What follows is a table of formation energy and minimum direct gap for 9 crystals of four elements, computed with PBEsol in GPAW.

```
crystal       structure  formation energy (eV/atom)  minimum direct gap (eV)
LuNbPb2O6        P4/mmm                       -2.21                    0.490
LaTa2AgO7        P4/mmm                       -2.54                    1.825
ZrPbBi2O6          Pmm2                       -1.69                    1.042
Y2ScAl3N6          P3m1                       -1.34                    2.455
InCuPI       I2_12_12_1                       -0.19                    0.364
AlCd2AgTe4        I-42m                       -0.34                    0.873
Mg2ZnHg2Te5          Cm                       -0.46                    0.726
BaCaHf2O6         I-42m                       -3.37                    4.082
NaLiHgTe2         P-4m2                       -0.52                    0.389
```

On the whole, the minimum direct gap goes down as the formation energy goes up: where the formation energy is higher, the minimum direct gap is mostly smaller. Compare Y2ScAl3N6 with LuNbPb2O6: the formation energy is -1.34 eV/atom for Y2ScAl3N6 and -2.21 eV/atom for LuNbPb2O6, so Y2ScAl3N6 has the higher formation energy. Even so, its minimum direct gap of 2.455 eV is larger than the 0.490 eV of LuNbPb2O6. Of the crystals in the table, InCuPI has the highest formation energy (-0.19 eV/atom) and BaCaHf2O6 the lowest formation energy (-3.37 eV/atom). Averaged over the 4 crystals that contain oxygen, the formation energy is -2.45 eV/atom. For the remaining crystals the mean is -0.57 eV/atom.